# Table of band gaps for crystals with the rutile structure

The table lists the band gaps of 8 crystals with the rutile structure, calculated with r2SCAN in VASP 6.6.1. The atomic positions and cell shapes come from an earlier relaxation with PBE. Unlike the other columns, the mean atomic mass requires no calculation beyond the formula.

```
crystal  band gap (eV)  mean atomic mass (u)
PdO2               0.0                    46
Hf2N               0.0                   124
NbO2               0.0                    42
WO2                0.0                    72
CoF2               1.7                    32
TiO2               2.2                    27
MgH2               4.3                     9
CaF2               7.4                    26
```

The table shows a broad inverse relation between band gap and mean atomic mass: a larger band gap usually accompanies a lower mean atomic mass. Counter to this, CaF2 combines a larger band gap than MgH2 (7.4 eV against 4.3 eV) with a higher mean atomic mass (26 u against 9 u). For the 4 members that contain oxygen, the mean band gap is 0.6 eV. For all other members it is 3.4 eV.